**Summary of effective electron mass and band gap for crystals of space group R3m**

The table below lists the effective electron mass and band gap of 12 crystals of space group R3m, calculated at the PBEsol level with Quantum ESPRESSO. Mean atomic masses are taken from the formulae rather than from the calculations.

```
crystal      mean atomic mass (u)  electron mass (mₑ)  band gap (eV)
Hf4NiPt3Ge4                 137.4               1.088            0.8
Ti2Pt2SiGe                   97.8               0.538            0.9
In4CdP4Se                    77.5               0.040            0.4
ZnSe                         72.2               0.093            1.2
Zn4PbS5                      62.9               0.932            0.7
ScAlBi2O6                    58.6               0.393            2.5
Ti2Ni2SiGe                   52.3               0.883            0.7
Mg4CdSe2S3                   46.4               0.214            2.1
Si7Ge                        33.7               0.264            0.4
Ti3GeO8                      28.7               1.289            3.5
Al2InB2N5                    26.0               0.458            0.9
Na2Li2SO                     18.0               0.373            2.3
```

Comparing effective electron mass with band gap across the table shows no obvious pattern. The 3 crystals that contain selenium have a mean effective electron mass of 0.116 mₑ, against 0.691 mₑ for the remainder. Of the crystals listed, Ti3GeO8 has the largest effective electron mass (1.289 mₑ) and In4CdP4Se the smallest (0.040 mₑ).

With PBEsol, calculated band gaps tend to fall below measured values.